Here are 7 crystals of four elements with their band gap, volume per atom and longitudinal speed of sound, all calculated with BLYP+D3 in SIESTA.

<table>
<tr><th>crystal</th><th>band gap (eV)</th><th>volume per atom (Å³)</th><th>longitudinal speed of sound (km/s)</th></tr>
<tr><td>Mg3ZnS2O2 (Cmmm)</td><td>2.1</td><td>14.35</td><td>6.789</td></tr>
<tr><td>CaZn2CdO4 (Amm2)</td><td>1.0</td><td>15.40</td><td>5.012</td></tr>
<tr><td>Al2GaAsP2 (I-4m2)</td><td>1.7</td><td>22.19</td><td>6.462</td></tr>
<tr><td>Al2GaSb2As (I-4m2)</td><td>0.3</td><td>28.44</td><td>4.765</td></tr>
<tr><td>Rb2K2Br2O (I4/mmm)</td><td>0.9</td><td>36.05</td><td>3.325</td></tr>
<tr><td>Rb2Mg2I3Br3 (P-6m2)</td><td>3.2</td><td>37.49</td><td>2.963</td></tr>
<tr><td>Cs2Rb2Br2O (I4/mmm)</td><td>0.2</td><td>42.02</td><td>2.880</td></tr>
</table>

The longitudinal speed of sound is highest for Mg3ZnS2O2, at 6.789 km/s, and lowest for Cs2Rb2Br2O, at 2.880 km/s. Crystals with a higher longitudinal speed of sound mostly have a smaller volume per atom, though not without exception. Al2GaAsP2 and CaZn2CdO4 go against this: Al2GaAsP2 has the higher longitudinal speed of sound (6.462 km/s against 5.012 km/s), yet its volume per atom is larger, 22.19 Å³ against 15.40 Å³. The crystals that contain bromine (3 of them) have a mean longitudinal speed of sound of 3.056 km/s, the others one of 5.757 km/s.